For 6 crystals of space group P6_3/m I calculated the density, maximum zone-centre phonon frequency without LO shift, band gap and volume per atom with PBEsol, using Quantum ESPRESSO, and collected the results below.

\begin{tabular}{lrrrr}
\hline
crystal & density (g/cm³) & max. phonon at Γ, no LO shift (cm⁻¹) & band gap (eV) & volume per atom (Å³) \\
\hline
Ba4Ta2O9 & 6.7 & 795.8 & 4.11 & 17.5 \\
Sn3N4 & 5.9 & 763.6 & 0.17 & 16.6 \\
SiP2O7 & 2.9 & 1279.4 & 6.06 & 11.7 \\
YCl3 & 3.5 & 268.0 & 3.98 & 23.0 \\
Si3N4 & 3.2 & 1042.7 & 4.17 & 10.5 \\
InH3O3 & 4.3 & 3629.4 & 2.58 & 9.1 \\
\hline
\end{tabular}

Band gap and density tend to move in opposite directions here. The crystals with a larger band gap mostly show a lower density. Ba4Ta2O9 and InH3O3 go against this. Ba4Ta2O9 has the larger band gap of the two (4.11 eV against 2.58 eV), yet its density is higher: 6.7 g/cm³ against 4.3 g/cm³. The largest band gap belongs to SiP2O7 (6.06 eV), the smallest to Sn3N4 (0.17 eV). With band gap values of 4.11 eV and 4.17 eV, Ba4Ta2O9 and Si3N4 are almost level. Their density is not, at 6.7 g/cm³ for Ba4Ta2O9 and 3.2 g/cm³ for Si3N4.

One thing to remember: PBEsol tends to underestimate band gaps relative to measurement.